Computed mean nearest-neighbour distance, transverse speed of sound and shear modulus for crystals of three elements

In a series of VASP calculations with rev-vdW-DF2, the mean nearest-neighbour distance, transverse speed of sound and shear modulus were determined for 10 crystals of three elements, and the table summarizes the outcome.

\begin{tabular}{lrrr}
\hline
crystal & mean nearest-neighbour distance (Å) & transverse speed of sound (km/s) & shear modulus (GPa) \\
\hline
CdFeO2 (P4/mmm) & 2.070 & 2.52 & 45.1 \\
Ge2SeS (R-3m) & 2.743 & 3.05 & 46.9 \\
B3AsN2 (Cm) & 1.567 & 4.83 & 83.0 \\
Cd2TeSe (P4/mmm) & 2.946 & 1.90 & 25.1 \\
Pb4TeSe3 (Pm-3m) & 3.134 & 1.82 & 26.7 \\
Sn2TeSe (P4/mmm) & 3.105 & 2.13 & 27.9 \\
ScPdSb (half-Heusler) & 2.745 & 2.56 & 46.8 \\
HfPtSi (half-Heusler) & 2.630 & 2.36 & 66.1 \\
CoRu2Sn (Heusler) & 2.661 & 2.52 & 68.8 \\
Pb4Te3Se (Pm-3m) & 3.220 & 1.78 & 25.6 \\
\hline
\end{tabular}

The transverse speed of sound of B3AsN2, 4.83 km/s, is the highest in the set, whereas that of Pb4Te3Se, 1.78 km/s, is the lowest. As a rule, though not without exceptions, the crystals with a higher transverse speed of sound are also those with a higher shear modulus. One pair that departs from this trend is Ge2SeS and CoRu2Sn. Although the transverse speed of sound of Ge2SeS is higher (3.05 km/s compared with 2.52 km/s), its shear modulus of 46.9 GPa is lower than the 68.8 GPa found for CoRu2Sn. A second departure from this tendency appears for ScPdSb and HfPtSi: although ScPdSb has the higher transverse speed of sound (2.56 km/s against 2.36 km/s), its shear modulus of 46.8 GPa is lower than the 66.1 GPa found for HfPtSi.